**A table of computed defect formation energy and maximum shift of a host atom for point defects in crystals that contain niobium**

The table lists 10 point defects in crystals that contain niobium with their defect formation energy and maximum shift of a host atom. We calculated these values with r2SCAN, using GPAW.

```
crystal,crystal structure,defect,defect formation energy (eV),max. shift of a host atom (Å)
Nb3Al,Pm-3n,"Al vacancy, cell of 31 atoms",4.101,0.02
Nb2AsP,Cm,"Nb vacancy (site 4 of 4), cell of 23 atoms",4.078,0.10
NbB2,P6/mmm,"H interstitial, cell of 25 atoms",2.396,0.05
Nb2AsC,P6_3/mmc,"As-on-C antisite, cell of 32 atoms",2.189,0.23
NbFeSb,half-Heusler,"Sb-on-Nb antisite, cell of 24 atoms",1.946,0.04
Nb3Te4,P6_3/m,"Te vacancy (6-fold site), cell of 27 atoms",1.903,0.08
NbH2,fluorite,"Nb vacancy, cell of 47 atoms",1.425,0.02
NbGe3,Pm-3n,"Nb vacancy, cell of 31 atoms",0.757,0.08
TaNbP2,Cm,"H interstitial, cell of 25 atoms",-0.013,0.04
NbC,rock salt,"C vacancy, cell of 31 atoms",-1.016,0.12
```

In this set, the maximum shift of a host atom does not follow the defect formation energy in any clear way. Defect energies are for neutral defects. Atoms are exchanged with the pure elements.